Summary of computed change in volume per atom, density of states near the Fermi level and distance to the site's neighbours for point defects in crystals that contain niobium

We calculated the change in volume per atom, density of states near the Fermi level and distance to the site's neighbours of 15 point defects in crystals that contain niobium with PBEsol as implemented in Quantum ESPRESSO, and the values are collected in the table.

\begin{tabular}{lrrrrr}
\hline
crystal & crystal structure & defect & change in volume (\%) & DOS within 0.4 eV of the Fermi level (states/eV per atom) & mean distance to neighbours (Å) \\
\hline
TiNbAlC & P-3m1 & 25\% Hf & 2.3 & 0.346 & 2.217 \\
Nb2Cr2CN & P4mm & Cl-doped, cell of 24 atoms & 4.0 & 0.531 & 2.352 \\
TiNbB4 & P6/mmm & P-doped, cell of 24 atoms & 3.4 & 0.313 & 1.900 \\
Zr3NbC4 & R-3m & B-doped, cell of 32 atoms & 0.6 & 0.256 & 2.352 \\
Nb3CN2 & P-6m2 & Hf-doped, cell of 24 atoms & 0.9 & 0.429 & 2.271 \\
TaNbS8 & P422 & 6.25\% Se & 1.0 & 0.234 & 2.315 \\
TaNbCN & P3m1 & 11.1\% F & 0.7 & 0.446 & 2.324 \\
NbSi2 & P6\_222 & 16.7\% V & -2.0 & 0.343 & 2.647 \\
Nb3Sb & Pm-3n & Ta-doped, cell of 32 atoms & 0.0 & 0.711 & 3.040 \\
Ba2ZrNbO6 & P4/mmm & 8.33\% Cl & 4.8 & 0.250 & 2.468 \\
NbCo2Ni & P4/mmm & 25\% Zr & 1.7 & 0.793 & 2.589 \\
TiNbC2 & R-3m & 7.14\% B & 0.7 & 0.307 & 2.225 \\
Zr2TaNbN4 & Pmm2 & Bi-doped, cell of 32 atoms & 3.0 & 0.340 & 2.395 \\
HfNbAlC & P-3m1 & Zr-doped, cell of 32 atoms & 0.3 & 0.344 & 2.251 \\
TaNbN2 & P-6 & 16.7\% W & -0.4 & 0.192 & 1.993 \\
\hline
\end{tabular}

Within this table, the distance to the site's neighbours could not be predicted from the change in volume per atom. The change in volume per atom was largest for Ba2ZrNbO6 with 8.33% Cl (4.8 %) and smallest for NbSi2 with 16.7% V (-2.0 %). The 3 crystals that contain zirconium had a mean change in volume per atom of 2.8 %, compared with 1.1 % for the remainder.